### Point defects in crystals that contain gallium: outward shift of the neighbours and defect formation energy

Calculated values of outward shift of the neighbours and defect formation energy are given below for 11 point defects in crystals that contain gallium. All were obtained with PBE using VASP.

```json
[
  {"crystal": "GaAlN2", "crystal structure": "P3m1", "defect": "Ga-on-Al antisite (site 2 of 3), cell of 48 atoms", "mean outward shift of neighbours (Å)": 0.050, "defect formation energy (eV)": 1.9},
  {"crystal": "AlGa3Sb4", "crystal structure": "Pm", "defect": "Ga-on-Al antisite (site 2 of 2), cell of 32 atoms", "mean outward shift of neighbours (Å)": -0.004, "defect formation energy (eV)": 0.0},
  {"crystal": "GaAlAs2", "crystal structure": "R3m", "defect": "As-on-Al antisite, cell of 28 atoms", "mean outward shift of neighbours (Å)": 0.139, "defect formation energy (eV)": 2.2},
  {"crystal": "GaAlP2", "crystal structure": "P-4m2", "defect": "P-on-Al antisite (site 1 of 2), cell of 24 atoms", "mean outward shift of neighbours (Å)": 0.016, "defect formation energy (eV)": 3.0},
  {"crystal": "AlGaO3", "crystal structure": "Cm", "defect": "Al-on-Ga antisite (6-fold site), cell of 30 atoms", "mean outward shift of neighbours (Å)": -0.063, "defect formation energy (eV)": -3.0},
  {"crystal": "AlGa3O6", "crystal structure": "R3", "defect": "Al-on-Ga antisite (site 1 of 3), cell of 40 atoms", "mean outward shift of neighbours (Å)": -0.059, "defect formation energy (eV)": -2.9},
  {"crystal": "GaP", "crystal structure": "wurtzite", "defect": "Ga vacancy, −1.5% biaxial strain in the (0001) plane, cell of 35 atoms", "mean outward shift of neighbours (Å)": -0.184, "defect formation energy (eV)": 3.2},
  {"crystal": "GaInN2", "crystal structure": "P-4m2", "defect": "Ga-on-In antisite, cell of 32 atoms", "mean outward shift of neighbours (Å)": -0.156, "defect formation energy (eV)": -1.1},
  {"crystal": "GaIn3As3P", "crystal structure": "R3m", "defect": "As-on-P antisite, cell of 32 atoms", "mean outward shift of neighbours (Å)": 0.059, "defect formation energy (eV)": -0.2},
  {"crystal": "Al3Ga2Sb4As", "crystal structure": "R3m", "defect": "Sb vacancy (site 2 of 4), cell of 29 atoms", "mean outward shift of neighbours (Å)": -0.352, "defect formation energy (eV)": 3.3},
  {"crystal": "Al5GaP6", "crystal structure": "C222", "defect": "Al-on-P antisite (next to 3 Al and 1 Ga), cell of 24 atoms", "mean outward shift of neighbours (Å)": 0.151, "defect formation energy (eV)": 3.7}
]
```

The outward shift of the neighbours ranges from -0.352 Å for the Sb vacancy in Al3Ga2Sb4As to 0.151 Å for the Al-on-P antisite in Al5GaP6. The defect formation energy and the outward shift of the neighbours do not appear to be related in any clear way here.

For the defect energies, neutral defects and exchange of atoms with the pure elements are assumed.